We calculated the density, formation energy and mean nearest-neighbour distance of 16 crystals that contain antimony with PBEsol, using GPAW. The results are shown in the table below. Unlike the other columns, the mean atomic mass needs no calculation of this kind. We can work it out from the formula alone.

| crystal | structure | density (g/cm³) | mean atomic mass (u) | formation energy (eV/atom) | mean nearest-neighbour distance (Å) |
|---|---|---|---|---|---|
| PtSb | NiAs type | 12.806 | 158.42 | -0.42 | 2.75 |
| Zr4GeSb7 | Pm | 7.901 | 107.49 | -0.65 | 2.91 |
| TlSbPBr | R3m | 6.647 | 109.25 | -0.29 | 2.87 |
| Y5Sb3 | P6_3/mcm | 6.352 | 101.23 | -1.04 | 3.05 |
| SbO2 | P4_2/mnm | 6.306 | 51.25 | -1.24 | 2.13 |
| Ge2Sb2Te3Se2 | Cm | 6.137 | 103.28 | -0.11 | 2.75 |
| In2CdGeSb4 | I-42m | 5.759 | 112.72 | -0.01 | 2.71 |
| SiSb | rock salt | 5.731 | 74.92 | 0.22 | 2.79 |
| Ga3InSbAs3 | Cm | 5.446 | 83.81 | -0.21 | 2.50 |
| Ga5Sb2As3 | Imm2 | 5.395 | 81.69 | -0.22 | 2.50 |
| Li3SbTe4 | Pm-3m | 5.343 | 81.62 | -0.28 | 2.94 |
| AlGa2InSb4 | Cm | 5.305 | 96.04 | -0.09 | 2.67 |
| AlGa3Sb4 | P3m1 | 5.238 | 90.40 | -0.12 | 2.65 |
| GaInSbP | R3m | 5.198 | 84.32 | -0.18 | 2.49 |
| B4SbAsP2 | Pmm2 | 4.658 | 37.73 | -0.06 | 2.02 |
| LiSbS2 | P4/mmm | 4.117 | 48.21 | -0.70 | 2.62 |

In this table, a higher density mostly comes with a higher mean atomic mass. We should read this as a tendency, since not every pair of crystals follows it. SbO2 does not follow this pattern. Its density of 6.306 g/cm³ is higher than the 5.305 g/cm³ of AlGa2InSb4, yet its mean atomic mass, 51.25 u, is lower than that of AlGa2InSb4 (96.04 u). The atoms of AlGa2InSb4 each take up 30.1 Å³, compared with 13.5 Å³ for SbO2. This is why AlGa2InSb4 is the less dense crystal even though its atoms are heavier. Density equals the mean atomic mass divided by the volume per atom, and here the larger volume wins. The density spans a range from 4.117 g/cm³ for LiSbS2 up to 12.806 g/cm³ for PtSb. These are the lowest and highest values in the table.